Crystals that contain oxygen and their volume per atom, band gap and density

We report the volume per atom, band gap and density of 17 crystals that contain oxygen. The values were obtained from rSCAN calculations in VASP 6.6.1. The calculations do not provide the mean atomic mass. It is obtained from the formula of each crystal.

```
crystal                    volume per atom (Å³)  band gap (eV)  density (g/cm³)  mean atomic mass (u)
BeO (zinc blende)                          6.81          7.799             3.05                  12.5
GeO2 (R32)                                18.85          4.081             3.07                  34.9
CaGeO3 (R-3c)                             14.33          3.393             3.72                  32.1
Al2O3 (R3m)                                8.98          5.098             3.77                  20.4
CaZrO3 (cubic perovskite)                 13.87          3.868             4.29                  35.9
Hf2SnO6 (C2)                              23.00          4.237             4.59                  63.5
VGaO4 (Cmmm)                               9.83          0.669             5.20                  30.8
Ba2SrTi3O9 (P4mm)                         12.57          2.178             5.72                  43.3
SnO2 (I4_1/amd)                           13.53          2.304             6.17                  50.2
ZnCdO2 (P3m1)                             14.01          0.406             6.22                  52.4
ReWMoO9 (P3m1)                            13.52          0.000             6.24                  50.8
Ba2SrSn3O9 (P4/mmm)                       13.81          1.693             6.91                  57.5
HfTiO4 (Pmmm)                             11.43          2.260             7.03                  48.4
NaLaHf2O6 (Fm-3m)                         13.49          3.301             7.57                  61.5
ZrTiPb2O6 (P4mm)                          13.65          2.711             7.90                  64.9
IrWO5 (Amm2)                              13.11          0.000             8.25                  65.2
TaPbNO2 (P4/mmm)                          13.33          0.718            10.81                  86.8
```

There is a tendency for the band gap to be smaller where the density is higher. The tendency does not hold for NaLaHf2O6 and VGaO4. Although NaLaHf2O6 has a higher density, 7.57 g/cm³ compared with 5.20 g/cm³, its band gap of 3.301 eV is larger than the 0.669 eV of VGaO4.

Another counterexample is ZrTiPb2O6. Although its density (7.90 g/cm³) is higher than that of ZnCdO2 (6.22 g/cm³), its band gap (2.711 eV) is larger than that of ZnCdO2 (0.406 eV). With density values of 3.05 g/cm³ and 3.07 g/cm³, BeO and GeO2 are close in density. Their band gap values, 7.799 eV and 4.081 eV, are clearly apart.